For 9 crystals of space group Pm-3m that contain selenium, the table gives the density and lattice parameter a that MACE-MPA-0 calculations in MACE yield. Unlike the other columns, the mean atomic mass comes from the formula alone, not from the calculations.

| crystal | mean atomic mass (u) | density (g/cm³) | a (Å) |
|---|---|---|---|
| Ba4Se3S | 102.29 | 4.68 | 6.62 |
| Pb4TeSe3 | 149.16 | 7.83 | 6.33 |
| SnPb3Se4 | 132.02 | 7.41 | 6.19 |
| Sn3PbSe4 | 109.90 | 6.45 | 6.10 |
| ZnPb3Se4 | 125.36 | 7.51 | 6.05 |
| Ge3SnSe4 | 81.56 | 5.67 | 5.76 |
| Cd4Se3S | 89.83 | 6.49 | 5.69 |
| Mg3SnSe4 | 63.44 | 4.59 | 5.68 |
| Mg4Se3S | 45.77 | 3.78 | 5.44 |

As a rule, the lattice parameter a is larger where the mean atomic mass is higher. Compare SnPb3Se4 with Ba4Se3S: the mean atomic mass is 132.02 u for SnPb3Se4 and 102.29 u for Ba4Se3S, while the lattice parameter a is 6.19 Å and 6.62 Å. So the crystal with the higher mean atomic mass here has the smaller lattice parameter a. The mean lattice parameter a is 6.17 Å among the 4 crystals that contain lead, compared with 5.84 Å among the others. Of all entries, Ba4Se3S has the largest lattice parameter a, at 6.62 Å, and Mg4Se3S the smallest lattice parameter a, at 5.44 Å.